**Crystals of space group Cmmm: formation energy, volume per atom and density**

The table lists the formation energy, volume per atom and density of 6 crystals of space group Cmmm. All values were calculated with r2SCAN+SOC in the unnamed code.

| crystal | formation energy (eV/atom) | volume per atom (Å³) | density (g/cm³) |
|---|---|---|---|
| Hf2TiN | -0.9021 | 16.357 | 10.631 |
| HfTaMo4 | -0.1454 | 16.736 | 12.290 |
| Zr3TaC4 | -1.0180 | 12.490 | 8.353 |
| Zr3VC4 | -0.8344 | 12.011 | 6.440 |
| ZrTi3N4 | -1.8998 | 10.166 | 5.938 |
| Zr3NbC4 | -0.9906 | 12.549 | 6.858 |

Of all crystals listed, HfTaMo4 has the largest volume per atom (16.736 Å³). ZrTi3N4 has the smallest volume per atom (10.166 Å³). Sorting by volume per atom roughly sorts the crystals by density as well. Where the volume per atom is larger, the density is usually higher. An example against the trend is Zr3NbC4. Its volume per atom of 12.549 Å³ exceeds the 12.490 Å³ of Zr3TaC4. Its density of 6.858 g/cm³ is nonetheless lower than that of Zr3TaC4, which is 8.353 g/cm³. Density is mean atomic mass over volume per atom. A mass in u and a volume in Å³ give a ratio that becomes g/cm³ when multiplied by 1.6605. For Zr3VC4 12.011 Å³, Zr3NbC4 12.549 Å³, Zr3TaC4 12.490 Å³, the volume per atom is not monotonic. The only change along the series is one element descending its group.